## Crystals of space group Fm-3m: band gaps

CP2K 2026.2 calculations with optB88-vdW gave the band gaps of the 15 crystals of space group Fm-3m in the table. Unlike the other columns, the mean atomic mass is fixed by the formula alone.

| crystal | band gap (eV) | mean atomic mass (u) |
|---|---|---|
| Ca2ZrHfO6 | 3.55 | 44.59 |
| Cs2NaInCl6 | 2.87 | 61.63 |
| Cs2SBrF6 | 0.00 | 49.18 |
| Ba2TiPbO6 | 1.19 | 62.57 |
| Li2PtH6 | 2.94 | 23.89 |
| K2NaAlF6 | 7.31 | 24.22 |
| W3Mo | 0.00 | 161.87 |
| Cs2NaScCl6 | 3.90 | 54.65 |
| K2NaInF6 | 5.35 | 33.00 |
| Cs2AgSbCl6 | 1.33 | 70.81 |
| Cs2HfI6 | 2.09 | 133.97 |
| Cs2SnI6 | 0.00 | 127.33 |
| KBa3 | 0.00 | 112.77 |
| Ba2TiSnO6 | 2.43 | 53.72 |
| Y6AlGaC2 | 0.00 | 65.42 |

With almost equal mean atomic masses, 23.89 u for Li2PtH6 and 24.22 u for K2NaAlF6, the two crystals still differ clearly in band gap: 2.94 eV against 7.31 eV. On the whole, the band gap is smaller for crystals whose mean atomic mass is higher.

An exception: Cs2HfI6 has a higher mean atomic mass than Cs2SBrF6 (133.97 u against 49.18 u), yet its band gap is larger (2.09 eV against 0.00 eV). Averaged over the 4 crystals that contain sodium, the band gap is 4.86 eV, against 1.23 eV for the rest.